Using SIESTA 5.4.2 at the PBE level, the band gaps were worked out for 9 crystals of space group C2 that contain oxygen, as the table shows. The calculations started from structures that had already been relaxed with PBEsol. The average atomic mass came from the formula alone, not from the calculations. The band gaps here came from PBE, which usually underestimates them compared with measurement.

| crystal | mean atomic mass (u) | band gap (eV) |
|---|---|---|
| Nb6Si2CO3 | 56.1 | 0.00 |
| Nb6SiC2O3 | 54.8 | 0.00 |
| LuScSi2O7 | 35.3 | 4.69 |
| GeO2 | 34.9 | 3.55 |
| LaScSi2O7 | 32.0 | 4.68 |
| YScSi2O7 | 27.5 | 4.73 |
| YAlSi2O7 | 25.8 | 4.97 |
| TiSiO4 | 23.3 | 3.92 |
| SiO2 | 20.0 | 6.07 |

The band gap and the mean atomic mass tended to move in opposite directions in this table. The tendency did not hold for LuScSi2O7 and TiSiO4. Although LuScSi2O7 had the larger band gap, 4.69 eV against 3.92 eV, its mean atomic mass was higher (35.3 u against 23.3 u).